# Calculated maximum atomic spin moment and substitution energy for niobium-doped crystals

The table lists the maximum atomic spin moment and substitution energy of 15 niobium-doped crystals, calculated with PBEsol in Quantum ESPRESSO 7.5.

\begin{tabular}{lrrrr}
\hline
crystal & crystal structure & defect & max. spin moment of an atom (μB) & substitution energy (eV) \\
\hline
CaWO4 & I4\_1/a & Nb-doped, cell of 24 atoms & 0.13 & 0.84 \\
Li2ZrWO6 & R3 & Nb-doped, cell of 40 atoms & 0.16 & 0.65 \\
TiWO5 & Cc & Nb-doped, cell of 28 atoms & 0.19 & -0.02 \\
HfTiO4 & P2\_12\_12 & Nb-doped, cell of 24 atoms & 0.22 & 1.60 \\
HfWO5 & Cc & Nb-doped, cell of 28 atoms & 0.26 & -0.09 \\
TiAu2 & I4/mmm & Nb-doped, cell of 27 atoms & 0.31 & 1.21 \\
ZrO2 & I4\_1/amd & Nb-doped, cell of 30 atoms & 0.34 & 3.29 \\
CoMoSi & half-Heusler & Nb-doped, cell of 24 atoms & 0.36 & -1.28 \\
TiCdCl6 & – & Nb-doped, sheet, cell of 32 atoms & 0.39 & 1.55 \\
Zr3HfO8 & Amm2 & Nb-doped, cell of 24 atoms & 0.44 & 3.33 \\
ZrHfSiGeO8 & I-4 & Nb-doped, cell of 48 atoms & 0.50 & 3.54 \\
TiVO4 & Cmmm & Nb-doped, cell of 24 atoms & 0.94 & -1.27 \\
LaAlO3 & R-3c & Nb-doped, cell of 40 atoms & 0.99 & 6.62 \\
CrCo2Si & Heusler & Nb-doped, cell of 32 atoms & 1.99 & -0.19 \\
TaCrO4 & Cmmm & Nb-doped, cell of 24 atoms & 2.32 & 0.57 \\
\hline
\end{tabular}

The maximum atomic spin moment ranges from 0.13 μB for Nb-doped CaWO4 up to 2.32 μB for Nb-doped TaCrO4. The table shows no clear relation between the substitution energy and the maximum atomic spin moment. Averaged over the 4 crystals that contain tungsten, the maximum atomic spin moment is 0.18 μB. The other crystals average 0.80 μB. We treat the defects as neutral and take their energies for atoms exchanged with the pure elements.